**Calculated surface energy and mean nearest-neighbour distance for films that contain aluminium**

The 18 films that contain aluminium in the table below are compared by their surface energy and mean nearest-neighbour distance. Every entry is a calculated value, obtained with PET-OMat-S as implemented in UPET 0.3.1.

| crystal | crystal structure | film | surface energy (J/m²) | mean nearest-neighbour distance (Å) |
|---|---|---|---|---|
| Al3Ni2(10-11) | R-3m | 4.7 Å | 1.46 | 2.3574 |
| AlIn(101) | P4/mmm | 12.9 Å | 0.27 | 2.9738 |
| Al2PN(11-20) | R3m | 5.2 Å | 0.76 | 1.9785 |
| AlAgTeSe(010) | Cc | 8.8 Å | 0.26 | 2.5319 |
| AlGaInSb3(100) | Imm2 | 8.9 Å | 0.43 | 2.7225 |
| Al2RhRu(110) | P4/mmm | 8.4 Å | 2.05 | 2.5665 |
| Al5As3P2(100) | I-4m2 | 5.9 Å | 0.81 | 2.4042 |
| LuAlNiRe(110) | F-43m | 4.4 Å | 0.87 | 2.5488 |
| VAlO3(0001) | R-3 | 13.6 Å | 1.36 | 1.9074 |
| AlSb(110) | zinc blende | 15.2 Å | 0.55 | 2.6847 |
| Al2CoAg(110) | P4/mmm | 8.0 Å | 1.33 | 2.5188 |
| AlWAs(110) | I4mm | 11.6 Å | 1.51 | 2.6240 |
| Al3Cu2Ir(010) | Cmmm | 6.3 Å | 1.15 | 2.6005 |
| Al2InAs2P(100) | Imm2 | 4.1 Å | 0.53 | 2.4066 |
| GaAlAs2(110) | P4/mmm | 8.0 Å | 0.41 | 2.6189 |
| Ti2AlCu(001) | P2_1/m | 7.5 Å | 2.09 | 2.6130 |
| Al2CoIr(110) | Heusler | 6.2 Å | 1.95 | 2.5134 |
| Al2Ga2AsP3(010) | Cm | 3.9 Å | 0.61 | 2.3269 |

Of all the entries, Ti2AlCu(001) shows the highest surface energy and AlAgTeSe(010) the lowest: 2.09 J/m² against 0.26 J/m². In this table, the surface energy and the mean nearest-neighbour distance show no clear relation to each other. Averaged over the 3 crystals that contain indium, the surface energy is 0.41 J/m². For the remainder, the average is 1.14 J/m².